The table below lists the defect formation energy, outward shift of the neighbours, density of states near the Fermi level and maximum shift of a host atom of 9 point defects in crystals that contain platinum, all calculated with rev-vdW-DF2 in VASP.

| crystal | crystal structure | defect | defect formation energy (eV) | mean outward shift of neighbours (Å) | DOS within 0.4 eV of the Fermi level (states/eV per atom) | max. shift of a host atom (Å) |
|---|---|---|---|---|---|---|
| Pt3Se4S2 | P3m1 | Pt vacancy (site 3 of 3), cell of 35 atoms | 3.098 | 0.1 | 0.361 | 0.200 |
| PtMoTe4 | P-6m2 | Pt-on-Te antisite (next to 3 Mo), cell of 24 atoms | 2.311 | -0.1 | 0.549 | 0.126 |
| NiPtS2 | R3m | Ni-on-S antisite (next to 3 Ni), cell of 28 atoms | 2.171 | -0.1 | 0.598 | 0.206 |
| PtSnTe4 | P2/m | Te-on-Pt antisite, cell of 24 atoms | 1.525 | 0.3 | 0.456 | 0.377 |
| PtTe | R-3m | Pt-on-Te antisite, cell of 28 atoms | 1.504 | -0.2 | 0.508 | 0.248 |
| Pt3Te2Se2S2 | P3m1 | Pt-on-Te antisite (site 2 of 2), cell of 36 atoms | 1.050 | -0.1 | 0.303 | 0.174 |
| Pt2TeSeS2 | P3m1 | Se-on-Te antisite, cell of 24 atoms | -0.159 | 0.0 | 0.248 | 0.100 |
| PtSeS | P3m1 | S-on-Se antisite (site 2 of 4), cell of 36 atoms | -0.215 | 0.0 | 0.235 | 0.055 |
| HfPtSe4 | P-3m1 | Hf-on-Pt antisite, cell of 24 atoms | -2.086 | 0.1 | 0.141 | 0.280 |

Of all the crystals in the table, the Pt vacancy in Pt3Se4S2 has the highest defect formation energy, at 3.098 eV, and the Hf-on-Pt antisite in HfPtSe4 has the lowest, at -2.086 eV. Crystals with a higher defect formation energy tend to have a higher density of states near the Fermi level as well. The tendency does not hold everywhere. Compared with the Ni-on-S antisite in NiPtS2, the Pt vacancy in Pt3Se4S2 has a higher defect formation energy (3.098 eV against 2.171 eV) but a lower density of states near the Fermi level (0.361 states/eV per atom against 0.598 states/eV per atom). The 5 crystals that contain selenium have a mean defect formation energy of 0.338 eV, while the rest average 1.878 eV.

These defects carry no charge, and their energies are calculated for atoms exchanged with the pure elements.